**Table of distance to the site's neighbours, change in volume per atom and maximum gap near the Fermi level for point defects in crystals that contain phosphorus**

The table lists the distance to the site's neighbours, change in volume per atom and maximum gap near the Fermi level of 14 point defects in crystals that contain phosphorus. All values were calculated with r2SCAN+rVV10 in the unnamed plane-wave code.

| crystal | crystal structure | defect | mean distance to neighbours (Å) | change in volume (%) | max. gap near the Fermi level (eV) |
|---|---|---|---|---|---|
| Sn2AsPCl2 | Pm | 12.5% S | 2.5435 | 0.258 | 1.69 |
| Ga2InP3 | I-4m2 | Sn-doped, cell of 30 atoms | 2.5291 | 0.819 | 1.56 |
| Ga3In4AsP6 | Cm | Si-doped, cell of 28 atoms | 2.4796 | 0.513 | 1.22 |
| Al3As2P | P3m1 | S-doped, cell of 24 atoms | 2.4620 | -0.491 | 1.40 |
| Al2Ga2As3P | R3m | Zn-doped, cell of 32 atoms | 2.4062 | -0.162 | 1.45 |
| NaSnP | P6_3mc | Al-doped, cell of 24 atoms | 2.3906 | -1.646 | 0.37 |
| Ga2AsP | R3m | Si-doped, cell of 32 atoms | 2.3702 | -0.239 | 1.22 |
| RuP2 | Pnnm | Mn-doped, cell of 24 atoms | 2.3219 | -0.987 | 0.22 |
| InP | wurtzite | Re-doped, cell of 36 atoms | 2.3080 | -1.424 | 0.45 |
| CuPN2 | I-42d | Ni-doped, cell of 64 atoms | 2.0666 | -0.073 | 1.28 |
| GaP | wurtzite | B-doped, cell of 36 atoms | 2.0623 | -2.736 | 1.55 |
| BP | R3m | Si-doped, cell of 50 atoms | 1.9204 | -0.647 | 0.56 |
| ZrP2S6 | P4_2/m | C-doped, cell of 36 atoms | 1.8261 | -3.065 | 1.75 |
| AlB2PN2 | Cm | 8.33% O | 1.4199 | -2.847 | 0.68 |

The table shows no clear relation between the change in volume per atom and the maximum gap near the Fermi level. The crystals that contain gallium number 5. They have a mean maximum gap near the Fermi level of 1.40 eV. For the rest it is 0.93 eV. The maximum gap near the Fermi level is largest for C-doped ZrP2S6 and smallest for Mn-doped RuP2. The values are 1.75 eV and 0.22 eV.